Computed mean nearest-neighbour distance and density of selected crystals of space group C2/m

The following entries cover 10 crystals of space group C2/m. Their mean nearest-neighbour distance and density are calculated values, obtained with PBE in VASP. Unlike the other columns, the mean atomic mass comes from the formula rather than from the calculations.

```
crystal    mean nearest-neighbour distance (Å)  density (g/cm³)  mean atomic mass (u)
Hf6TaB7                                  2.374           11.414                 94.83
Cd5PbTe6                                 3.005            7.109                127.90
Ti2SiGe                                  2.618            5.282                 49.11
Zn5Te3Se2                                2.685            6.452                 86.76
RuOs                                     2.666           17.253                145.65
Cd8Ni3Ir3                                2.669           11.008                118.00
Li2ZrNiO4                                2.058            4.695                 28.47
TaNb3O8                                  2.028            6.787                 48.97
HfNb5N6                                  2.193            9.171                 60.59
Ta2NbSi6                                 2.686            7.782                 69.26
```

As a rule, though not without exceptions, the crystals whose mean atomic mass is higher also have the higher density. The tendency does not hold for Cd5PbTe6 and Hf6TaB7. With a mean atomic mass of 127.90 u, Cd5PbTe6 exceeds Hf6TaB7 (94.83 u), while its density of 7.109 g/cm³ is lower than the 11.414 g/cm³ of Hf6TaB7. That Cd5PbTe6 is less dense than Hf6TaB7 while having heavier atoms is explained entirely by the greater room its atoms occupy, 29.878 Å³ per atom compared with 13.795 Å³. Density is mean atomic mass over volume per atom. Another exception concerns Zn5Te3Se2 and HfNb5N6. Of the two, Zn5Te3Se2 has the higher mean atomic mass, 86.76 u as opposed to 60.59 u, whereas its density is lower: 6.452 g/cm³ for Zn5Te3Se2 and 9.171 g/cm³ for HfNb5N6. Density equals mean atomic mass divided by volume per atom. For Zn5Te3Se2 the volume per atom is 22.329 Å³, against 10.971 Å³ for HfNb5N6, and this is enough to make Zn5Te3Se2 the less dense crystal even though its atoms are heavier. No crystal in the table exceeds the density of RuOs, which is 17.253 g/cm³, and none falls below that of Li2ZrNiO4, which is 4.695 g/cm³.